We calculate mean nearest-neighbour distance and bulk modulus for 11 crystals of space group P4/mmm with WC, running SIESTA 5.4.2, and list the results below. The column of mean atomic mass comes from the chemical formula alone.

| crystal | mean nearest-neighbour distance (Å) | mean atomic mass (u) | bulk modulus (GPa) |
|---|---|---|---|
| Na2HgSI | 2.853 | 81 | 23.10 |
| SrCaPI | 3.062 | 71 | 40.61 |
| SrSnPb2 | 3.481 | 155 | 41.23 |
| SrSn2Pb | 3.450 | 133 | 42.83 |
| CaCuSe2 | 2.580 | 65 | 58.88 |
| CaCuS2 | 2.450 | 42 | 70.83 |
| Cd2Rh | 2.714 | 109 | 106.73 |
| TiIn | 2.972 | 81 | 107.45 |
| CaCuO2 | 2.061 | 34 | 136.21 |
| Ba2ZrPbO6 | 2.272 | 67 | 137.85 |
| Sr2ZrPbO6 | 2.248 | 57 | 141.22 |

Sr2ZrPbO6 has the highest bulk modulus in the table, at 141.22 GPa, and Na2HgSI the lowest, at 23.10 GPa. We see a general tendency for a higher bulk modulus to go with a smaller mean nearest-neighbour distance.

Compare SrSn2Pb with Na2HgSI: the bulk modulus of SrSn2Pb is higher (42.83 GPa against 23.10 GPa), and still its mean nearest-neighbour distance is larger, at 3.450 Å against 2.853 Å. For the 3 entries that contain oxygen, the mean bulk modulus comes to 138.43 GPa. The other entries give 61.46 GPa.